Table of lattice parameter b, density of states near the Fermi level and lattice parameter a for crystals of space group F222

The table holds calculated lattice parameter b, density of states near the Fermi level and lattice parameter a. It covers 6 crystals of space group F222. The method is HSE06, and the program is the unnamed code.

\begin{tabular}{lrrr}
\hline
crystal & b (Å) & DOS within 0.2 eV of the Fermi level (states/eV per atom) & a (Å) \\
\hline
TiNbSi4 & 8.2947 & 0.20 & 4.778 \\
TiTaSi4 & 8.2931 & 0.20 & 4.774 \\
TiWSi2Ge2 & 8.5063 & 0.21 & 4.769 \\
TiNbSi2Ge2 & 8.4889 & 0.22 & 4.890 \\
TiVSi2Ge2 & 8.2837 & 0.24 & 4.767 \\
ZrTiSi2Ge2 & 8.6203 & 0.30 & 5.047 \\
\hline
\end{tabular}

The lattice parameter a ranges from 4.767 Å for TiVSi2Ge2 to 5.047 Å for ZrTiSi2Ge2. Crystals with a larger lattice parameter b mostly have a larger lattice parameter a as well. Compare TiWSi2Ge2 with TiNbSi4. The lattice parameter b of TiWSi2Ge2, 8.5063 Å, is larger than the 8.2947 Å of TiNbSi4. The lattice parameter a of TiWSi2Ge2, 4.769 Å, is smaller than the 4.778 Å of TiNbSi4. This goes against the tendency. The data do not establish that all of these crystals can be made. A number of them have only been calculated.